Using r2SCAN in VASP, we calculated the band gaps of 10 crystals that contain indium, and the results are listed below. Before these calculations, the crystal structures were relaxed with PBEsol. Unlike the other columns, the mean atomic mass comes straight from the formula rather than from the calculations.

| crystal | mean atomic mass (u) | band gap (eV) |
|---|---|---|
| AlInCu2O4 (C2/m) | 42 | 1.32 |
| ScGa2InN4 (R-3m) | 44 | 1.87 |
| AlIn2N3 (P3m1) | 50 | 0.54 |
| Al3In2As4N (R3m) | 62 | 0.00 |
| TiIn (Imma) | 81 | 0.00 |
| AlIn3As4 (P3m1) | 84 | 0.60 |
| AlIn4As5 (I-4m2) | 86 | 0.52 |
| In3Ge (Fm-3m) | 104 | 0.00 |
| La2ScIn9 (P-3m1) | 113 | 0.00 |
| InSn (Imma) | 117 | 0.00 |

On the whole, band gap and mean atomic mass pull in opposite directions here: where the band gap is larger, the mean atomic mass is usually lower. Counterexample: AlIn4As5, band gap 0.52 eV, mean atomic mass 86 u, against Al3In2As4N, band gap 0.00 eV, mean atomic mass 62 u. The band gap is larger for AlIn4As5, the mean atomic mass higher.